**Table of crystals of space group I-43m with mean nearest-neighbour distance, formation energy, band gap and density**

We calculated the mean nearest-neighbour distance, formation energy, band gap and density of 10 crystals of space group I-43m. The method was PBEsol. The calculations ran in VASP.

```
crystal    mean nearest-neighbour distance (Å)  formation energy (eV/atom)  band gap (eV)  density (g/cm³)
Li11Co2                                  2.647                        0.24          0.000              1.6
Zn11Co2                                  2.514                       -0.10          0.000              8.2
Eu3In4Pd4                                2.751                       -0.58          0.000              8.4
Na3BiSe4                                 2.780                       -0.61          0.000              4.8
K3SbTe4                                  3.013                       -0.62          0.212              4.2
Eu3In4Pt4                                2.748                       -0.63          0.000             10.6
Na3VSe4                                  2.545                       -0.87          0.540              3.8
K3SbO3                                   2.267                       -1.56          3.025              3.2
Na3SbO3                                  2.151                       -1.60          3.034              3.7
Li3SbO3                                  1.913                       -1.83          2.846              4.0
```

The formation energy and the band gap tend to move in opposite directions. There may be exceptions. The tendency does not hold for K3SbTe4 and Eu3In4Pt4. The formation energy of K3SbTe4 is -0.62 eV/atom, that of Eu3In4Pt4 is -0.63 eV/atom. The band gap of K3SbTe4 is 0.212 eV, that of Eu3In4Pt4 is 0.000 eV, so it is larger for K3SbTe4.